Tabulated electron affinity and minimum direct gap of films with (11-20) faces that contain selenium

This memo reports the electron affinity and minimum direct gap of 7 films with (11-20) faces that contain selenium. All values were calculated with r2SCAN using the unnamed code.

| crystal | crystal structure | film | electron affinity (eV) | minimum direct gap (eV) |
|---|---|---|---|---|
| Mg2SeS(11-20) | – | 8 Å, S at the surface | 2.9 | 3.742 |
| MgCdSeS(11-20) | P3m1 | 4.2 Å | 3.4 | 3.256 |
| Mg4Se3S(11-20) | P-6m2 | 8.9 Å | 2.8 | 2.918 |
| Zn2Cd2SeS3(11-20) | R3m | 10.0 Å | 4.0 | 2.129 |
| Zn4CdTeSe4(11-20) | R3m | 8.2 Å | 3.7 | 2.062 |
| BeCdHgSe3(11-20) | P3m1 | 6.1 Å | 4.1 | 1.802 |
| ZnHgTeSe(11-20) | P3m1 | 8.5 Å | 4.0 | 1.524 |

A tendency is apparent: where the minimum direct gap is larger, the electron affinity is usually smaller. This does not hold for Mg2SeS(11-20) and Mg4Se3S(11-20). The minimum direct gap is 3.742 eV for Mg2SeS(11-20) and 2.918 eV for Mg4Se3S(11-20), whereas the electron affinity is 2.9 eV for Mg2SeS(11-20) and 2.8 eV for Mg4Se3S(11-20), so that the electron affinity of Mg2SeS(11-20) is larger. Averaged over the 3 crystals that contain magnesium, the electron affinity is 3.0 eV. For the others, the average is 4.0 eV.